### Density, density of states near the Fermi level, mean nearest-neighbour distance and formation energy of crystals of space group P6_3mc that contain carbon

The table below lists the density, density of states near the Fermi level, mean nearest-neighbour distance and formation energy of 8 crystals of space group P6_3mc that contain carbon, calculated with LDA in VASP 6.6.1.

```
crystal  density (g/cm³)  DOS within 0.2 eV of the Fermi level (states/eV per atom)  mean nearest-neighbour distance (Å)  formation energy (eV/atom)
TiTaAlC            8.185                                                      0.329                                2.284                       -0.71
ZrTaAlC            8.526                                                      0.312                                2.359                       -0.66
TaAlMoC            9.778                                                      0.404                                2.272                       -0.39
TiNbC2             5.631                                                      0.477                                2.071                       -0.23
TaSiC2             8.062                                                      0.332                                1.947                        0.11
MoSiC2             5.420                                                      0.352                                1.916                        0.29
WSiC2              8.584                                                      0.359                                1.920                        0.31
VSbC2              6.065                                                      0.553                                2.009                        0.86
```

The mean nearest-neighbour distance ranges from 1.916 Å for MoSiC2 to 2.359 Å for ZrTaAlC. The formation energy and the mean nearest-neighbour distance mostly move in opposite directions here: when the formation energy is higher, the mean nearest-neighbour distance tends to be smaller. This does not hold for VSbC2 and MoSiC2. Although VSbC2 has a higher formation energy, 0.86 eV/atom against 0.29 eV/atom, its mean nearest-neighbour distance of 2.009 Å is larger than the 1.916 Å of MoSiC2.